## Crystals of space group P4mm that contain ruthenium: density and lattice parameter a

We calculated density and lattice parameter a for 9 crystals of space group P4mm that contain ruthenium with PET-MAD-S 1.6, using UPET 0.3.1. The table gives the results.

```
crystal      density (g/cm³)  a (Å)
Sc2Cu3Ru3C2              7.7  4.020
TaCo3Ru3W               13.5  3.723
TiCo3Ru3Mo              10.2  3.669
ZnPdRuPb                12.2  3.264
TiGaNiRu                 8.6  3.078
TaNbRu2                 12.4  3.052
CoRuSi2                  7.5  3.041
Al7NiPt2Ru4              9.3  3.022
PtRhRu2                 14.8  2.693
```

No clear link between the lattice parameter a and the density appears here. Of the crystals listed, Sc2Cu3Ru3C2 has the largest lattice parameter a (4.020 Å) and PtRhRu2 the smallest lattice parameter a (2.693 Å). For TaNbRu2 and CoRuSi2, the lattice parameter a is nearly equal (3.052 Å, 3.041 Å), whereas the density is clearly not (12.4 g/cm³, 7.5 g/cm³).